Electron affinity and ionisation energy for sheets that contain molybdenum

Here we collect 13 sheets that contain molybdenum. For each one the table gives the electron affinity and ionisation energy, calculated with HSE06@PBE using GPAW 26.7.0. The geometries come from an earlier relaxation with PBE+D3(BJ).

```
crystal                       form  electron affinity (eV)  ionisation energy (eV)
Ta2Mo2O11                 2 layers                   5.391                   9.801
WMoO4                     2 layers                   4.977                   6.734
ZrMo2O8                   2 layers                   4.963                  10.002
CdMoTeO6                  2 layers                   4.442                   8.946
MoS2                      5 layers                   4.018                   5.389
WMoS4                     4 layers                   3.899                   5.389
Mo2Se3S                   2 layers                   3.872                   5.547
MoSe2      turned 180°, Se over Mo                   3.629                   5.218
Mo2SeS3               single layer                   3.618                   5.878
MoTeS                 single layer                   3.561                   5.210
Mo3Se2S4              single layer                   3.552                   5.763
W2MoSe2S4             single layer                   3.371                   5.697
WMoTe4                single layer                   3.215                   4.857
```

The highest ionisation energy in the table belongs to ZrMo2O8 (10.002 eV). The lowest ionisation energy belongs to WMoTe4 (4.857 eV). On the whole, a higher ionisation energy goes with a larger electron affinity in this table. Expect some exceptions. Not every pair follows this. For Mo2SeS3 the ionisation energy is 5.878 eV and the electron affinity is 3.618 eV. For MoS2 they are 5.389 eV and 4.018 eV. So the higher ionisation energy here comes with the smaller electron affinity. Likewise, W2MoSe2S4 and MoSe2 do not follow the pattern. Although the ionisation energy of W2MoSe2S4 (5.697 eV) is higher than that of MoSe2 (5.218 eV), the electron affinity of W2MoSe2S4 (3.371 eV) is smaller than that of MoSe2 (3.629 eV). Taking only the 4 crystals that contain oxygen, the mean ionisation energy comes to 8.871 eV. The rest of the table gives 5.439 eV.